# Calculated density and volume per atom for crystals of space group Pmm2

This page collects 16 crystals of space group Pmm2 together with their density and volume per atom, which we calculated with LDA using GPAW. The mean atomic mass in the table was not calculated but simply worked out from each formula.

```
crystal,mean atomic mass (u),density (g/cm³),volume per atom (Å³)
SrPbAsI,124,4.82,42.77
SnPbTe2,145,7.74,31.17
ZnCdTeSe,96,5.97,26.75
Al4SbAs3,57,3.97,23.77
In4As3N,87,6.16,23.54
AlIn2BAs4,71,5.35,22.00
SiGe7,67,5.08,21.90
Si7C,26,2.57,16.87
Cu3Ag3Pb2,116,11.47,16.80
InB3P2N2,30,3.55,13.88
CaZr2PbO6,53,6.39,13.65
Li3ZnPt3Ge,93,11.42,13.52
GaB3P2N2,24,3.00,13.31
ZrTiPb2O6,65,8.24,13.09
AlB3P2N2,19,2.39,12.97
Sr2TiSnO6,44,5.94,12.24
```

- SrPbAsI shows the largest volume per atom in this set, 42.77 Å³, and Sr2TiSnO6 the smallest, 12.24 Å³.
- There is a general tendency for the volume per atom to be larger in crystals whose mean atomic mass is higher, with some exceptions.
- Cu3Ag3Pb2 and Al4SbAs3 break the pattern: Cu3Ag3Pb2 has the higher mean atomic mass of the two (116 u versus 57 u), and still its volume per atom (16.80 Å³) is smaller than that of Al4SbAs3 (23.77 Å³).
- Taken as a group, the 4 crystals that contain arsenic have a mean volume per atom of 28.02 Å³, the others one of 17.18 Å³.
- The series AlB3P2N2 12.97 Å³, GaB3P2N2 13.31 Å³, InB3P2N2 13.88 Å³ replaces one element by the next heavier one in its group, and the volume per atom increases each time.